### Calculated minimum optical phonon frequency and lattice parameter a for crystals of space group P6/mmm that contain iridium

For 10 crystals of space group P6/mmm that contain iridium, the minimum optical phonon frequency and lattice parameter a were calculated with MACE-MPA-0, using MACE 0.3.16, and are collected in the following table.

| crystal | min. optical phonon at Γ (cm⁻¹) | a (Å) |
|---|---|---|
| CeYIr6B4 | 67 | 5.55 |
| LaIr3Ge2 | 45 | 5.67 |
| BaHfIr6Si4 | −73 | 5.57 |
| NbIr6Ge6 | −93 | 5.45 |
| LaIr5 | 32 | 5.40 |
| MgGa6Ir6 | −79 | 5.46 |
| CaZrIr6Si4 | −107 | 5.53 |
| BaZrIr6Si4 | −78 | 5.60 |
| BaNbIr6Si4 | −98 | 5.57 |
| CeIr5 | 16 | 5.31 |

Of all crystals listed, LaIr3Ge2 has the largest lattice parameter a, at 5.67 Å, and CeIr5 the smallest, at 5.31 Å. When the crystals are compared by minimum optical phonon frequency and by lattice parameter a, no clear connection between the two is found. Averaged over the 3 crystals that contain barium, the lattice parameter a comes to 5.58 Å. The other crystals give a mean of 5.48 Å. In the table of phonon frequencies, a negative value should be read as an imaginary frequency. Where one appears, the structure is not stable in the form that was computed.